The values in the table below are the mean nearest-neighbour distance, density and density of states near the Fermi level of 8 crystals that contain phosphorus, calculated with PBEsol using Quantum ESPRESSO. I included the mean atomic mass, though it comes from the formula alone and not from the calculations.

```
crystal,mean nearest-neighbour distance (Å),density (g/cm³),DOS within 0.2 eV of the Fermi level (states/eV per atom),mean atomic mass (u)
TiP (P6_3/mmc),2.44,4.4,0.351,39.42
In2PN (P-3m1),2.48,6.9,0.382,68.66
YCd2PC (P4mm),2.36,6.1,0.163,71.34
Ga3SbAsP (P3m1),2.43,5.1,0.032,72.80
ZrRuP (P-62m),2.53,8.3,0.634,74.42
TaNbP2 (P-6m2),2.52,9.0,0.175,83.95
Li2PbBiP (P4mm),2.66,6.4,0.409,92.21
WP (zinc blende),2.33,9.2,1.411,107.41
```

The density ranges from 4.4 g/cm³ for TiP up to 9.2 g/cm³ for WP. The density and the mean atomic mass broadly go together here, so that a higher density usually comes with a higher mean atomic mass. In2PN and Ga3SbAsP go against the trend. With a density of 6.9 g/cm³, In2PN lies above Ga3SbAsP at 5.1 g/cm³, while its mean atomic mass is lower, at 68.66 u against 72.80 u. The lower density of Ga3SbAsP compared with In2PN, despite its heavier atoms, comes down to volume. Each atom takes up 23.64 Å³, against 16.41 Å³ for In2PN, and since density is mean atomic mass over volume per atom, that is the whole explanation.